The table below lists the mean nearest-neighbour distance, Debye temperature and minimum direct gap of 7 crystals of space group R-3m, which we calculate with PBEsol in VASP.

| crystal | mean nearest-neighbour distance (Å) | elastic Debye temperature (K) | minimum direct gap (eV) |
|---|---|---|---|
| In2BrCl | 3.164 | 119.0 | 0.890 |
| K4PdPt | 3.252 | 141.4 | 0.911 |
| CdPbS2 | 2.780 | 233.7 | 1.046 |
| Ba2AsCl | 3.238 | 190.8 | 0.981 |
| Li4IN | 2.150 | 367.1 | 1.913 |
| Ba2BrN | 2.948 | 204.1 | 0.964 |
| MgZnSe2 | 2.665 | 318.6 | 0.621 |

The table shows a general tendency for the mean nearest-neighbour distance to decrease as the Debye temperature increases, although not in every case. The tendency does not hold for K4PdPt and In2BrCl. With 141.4 K against 119.0 K, K4PdPt has the higher Debye temperature, yet its mean nearest-neighbour distance is larger: 3.252 Å against 3.164 Å. Li4IN has the highest Debye temperature in the table, 367.1 K, and In2BrCl has the lowest, 119.0 K.